Crystals of space group I-4m2 that contain sulfur compared by band gap and lattice parameter a

We calculated the band gap and lattice parameter a for 8 crystals of space group I-4m2 that contain sulfur with r2SCAN in GPAW, and the results are listed below. The mean atomic mass in the table is not a result of the calculations. It follows directly from the chemical formula.

\begin{tabular}{lrrr}
\hline
crystal & band gap (eV) & mean atomic mass (u) & a (Å) \\
\hline
Cd3Se2S & 1.1 & 87.87 & 4.275 \\
Zn3Se2S & 2.1 & 64.36 & 3.932 \\
Ga2CuSbS2 & 0.0 & 64.81 & 4.001 \\
Cd2HgS3 & 0.9 & 86.93 & 4.174 \\
GeBi2S4 & 0.0 & 88.40 & 5.589 \\
Hg3Se2S & 0.0 & 131.96 & 4.330 \\
GeBi2Te2S2 & 0.0 & 115.70 & 5.893 \\
Ga2CuAsS2 & 0.4 & 57.01 & 3.855 \\
\hline
\end{tabular}

There is a tendency here: a higher mean atomic mass usually goes along with a larger lattice parameter a. Here is one case that does not fit: the mean atomic mass is 131.96 u for Hg3Se2S and 88.40 u for GeBi2S4, while the lattice parameter a is 4.330 Å for Hg3Se2S and 5.589 Å for GeBi2S4, so Hg3Se2S has the smaller lattice parameter a of the two.